Below are 12 crystals of two elements. For each one the table gives the volume per atom, minimum optical phonon frequency and maximum zone-centre phonon frequency without LO shift, as calculated with r2SCAN in GPAW.

| crystal | structure | volume per atom (Å³) | min. optical phonon at Γ (cm⁻¹) | max. phonon at Γ, no LO shift (cm⁻¹) |
|---|---|---|---|---|
| CaB6 | Pm-3m | 10.120 | 139.17 | 1279.9 |
| BaSe3 | P-42_1m | 29.045 | 58.35 | 253.7 |
| LiCl | wurtzite | 20.608 | 74.24 | 378.4 |
| AlSb | wurtzite | 29.372 | 51.26 | 325.4 |
| NiSi | Pmmn | 11.383 | 186.12 | 424.2 |
| LiAg2 | P6/mmm | 17.560 | -55.90 | 226.4 |
| NbMo2 | CdI2 type | 16.338 | 202.47 | 236.6 |
| Si5Ge | P3m1 | 20.620 | 90.16 | 506.6 |
| Li3Ge | Fm-3m | 15.084 | 217.85 | 392.5 |
| AlAu2 | I4/mmm | 16.543 | 86.67 | 194.5 |
| WSi2 | P6_222 | 13.403 | 160.15 | 420.4 |
| SiC | wurtzite | 10.385 | 271.42 | 845.8 |

- Crystals with a larger volume per atom tend to have a lower minimum optical phonon frequency, though there are exceptions.
- Counterexample: Li3Ge, volume per atom 15.084 Å³, minimum optical phonon frequency 217.85 cm⁻¹, against CaB6, volume per atom 10.120 Å³, minimum optical phonon frequency 139.17 cm⁻¹. The volume per atom is larger for Li3Ge, the minimum optical phonon frequency higher.
- Likewise, the volume per atom of BaSe3 (29.045 Å³) is larger than that of LiAg2 (17.560 Å³), yet the minimum optical phonon frequency of BaSe3 is higher, at 58.35 cm⁻¹ against -55.90 cm⁻¹.
- At the top end of the volume per atom range sits AlSb with 29.372 Å³, and at the bottom end sits CaB6 with 10.120 Å³.

Negative values in the phonon frequency table are imaginary frequencies. Where they appear, the structure is not stable as given.